### Point defects in crystals that contain oxygen: calculated defect formation energy and gap between filled and empty levels

Calculated values of defect formation energy and gap between filled and empty levels are given below for 8 point defects in crystals that contain oxygen. All were obtained with PBEsol in VASP.

| crystal | crystal structure | defect | defect formation energy (eV) | gap between filled and empty levels (eV) |
|---|---|---|---|---|
| NaMnO2 | P-1 | Li interstitial, cell of 25 atoms | 1.250 | 0.0 |
| Y2TaNbO8 | C2 | Ta-on-Nb antisite, cell of 48 atoms | −0.395 | 3.7 |
| ZnBe3O4 | I-42m | Zn vacancy, +0.5% biaxial strain in the (001) plane, cell of 31 atoms | 5.107 | 0.3 |
| MgNiO3 | R-3 | O vacancy, cell of 39 atoms | 2.503 | 0.3 |
| Sc2AlGaO6 | R3 | Sc vacancy (site 2 of 2), cell of 39 atoms | 12.702 | 0.0 |
| HfSiO4 | Cmmm | Si-on-Hf antisite, cell of 24 atoms | 2.997 | 2.2 |
| ZrHfO4 | I4_1md | O interstitial, cell of 25 atoms | 1.115 | 3.5 |
| SrTiO3 | cubic perovskite | Sr vacancy, cell of 34 atoms | 8.753 | 0.0 |

A higher defect formation energy mostly goes with a smaller gap between filled and empty levels. An exception is seen for the Zn vacancy in ZnBe3O4 and the Li interstitial in NaMnO2: the Zn vacancy in ZnBe3O4 has the higher defect formation energy of the two (5.107 eV against 1.250 eV), yet its gap between filled and empty levels is larger (0.3 eV against 0.0 eV). Values of the defect formation energy range from −0.395 eV for the Ta-on-Nb antisite in Y2TaNbO8 to 12.702 eV for the Sc vacancy in Sc2AlGaO6.